**Work function, mean nearest-neighbour distance and density of states near the Fermi level of films that contain cadmium**

The values in the following table, the work function, mean nearest-neighbour distance and density of states near the Fermi level of 14 films that contain cadmium, were obtained from PBEsol calculations in VASP.

```
crystal           crystal structure                     film  work function (eV)  mean nearest-neighbour distance (Å)  DOS within 0.2 eV of the Fermi level (states/eV per atom)
Cd3Cu2O5(110)                     –   9 Å, Cu at the surface                 5.7                                2.012                                                       0.51
ZnCdNF(11-20)                  P3m1                   10.2 Å                 4.6                                2.045                                                       0.16
CdCoNiGe(110)                  P4mm                    8.0 Å                 4.6                                2.440                                                       0.67
CdCoIrSi(110)                  P4mm                    8.0 Å                 4.8                                2.443                                                       0.71
BeCdOs4Si2(110)                   –   8 Å, Cd at the surface                 4.5                                2.473                                                       0.74
CdSnAsP(11-20)                  R3m                    6.4 Å                 5.1                                2.509                                                       0.34
Li5Cd2Pd7(11-20)                  –  10 Å, Cd at the surface                 4.3                                2.587                                                       0.37
Sr2CdSnP2(100)                    –   9 Å, Cd at the surface                 3.7                                2.593                                                       0.44
CdAgSb(110)            half-Heusler                    4.6 Å                 4.1                                2.735                                                       0.20
La2CdRh2(100)                P4/mbm                   11.4 Å                 2.7                                2.740                                                       0.59
CdAuSn2(10-10)                    –  12 Å, Sn at the surface                 4.2                                2.786                                                       0.39
ZrCdAu(110)                       –  10 Å, Cd at the surface                 4.2                                2.819                                                       0.87
CaCd3(111)               Cu3Au type                   10.5 Å                 3.4                                3.111                                                       0.60
SrCd(110)                 CsCl type                   16.9 Å                 2.9                                3.372                                                       0.86
```

Crystals with a larger mean nearest-neighbour distance tend to have a smaller work function. One exception is CdSnAsP(11-20), which has a larger mean nearest-neighbour distance than ZnCdNF(11-20) (2.509 Å against 2.045 Å) but a larger work function (5.1 eV against 4.6 eV). CdAuSn2(10-10) and Sr2CdSnP2(100) also go against the tendency. With 2.786 Å for CdAuSn2(10-10) and 2.593 Å for Sr2CdSnP2(100), CdAuSn2(10-10) has the larger mean nearest-neighbour distance, and yet its work function of 4.2 eV is larger than that of Sr2CdSnP2(100) at 3.7 eV.